### Crystals of three elements: computed bulk modulus, density and shear modulus

This table holds 8 crystals of three elements. Its columns give the bulk modulus, density and shear modulus. All values came from PET-MAD-S 1.6+D3(BJ) calculations in UPET 0.3.1.

```
crystal  structure  bulk modulus (GPa)  density (g/cm³)  shear modulus (GPa)
CaMgCl4       C2/m                22.1              2.3                 12.9
GaInSe2     P6_3mc                30.3              5.3                 17.0
GaInSb2      P-4m2                46.2              5.7                 23.8
Na2LiF3       Immm                60.5              2.9                 36.7
Al6As5P       P3m1                73.2              3.5                 41.4
NbIrS       Pmn2_1               157.1              9.8                 63.6
YSc5N6        P2/m               189.5              4.7                161.0
MgSiO3         R-3               207.3              3.8                137.9
```

The highest shear modulus belonged to YSc5N6. It came to 161.0 GPa. The lowest belonged to CaMgCl4, at 12.9 GPa. We saw a tendency in the table. Where the shear modulus was higher, the bulk modulus was mostly higher too. Compare YSc5N6 with MgSiO3. The shear modulus of YSc5N6 was 161.0 GPa, that of MgSiO3 was 137.9 GPa. The bulk modulus came to 189.5 GPa and 207.3 GPa. So the bulk modulus of YSc5N6 was lower, against the tendency.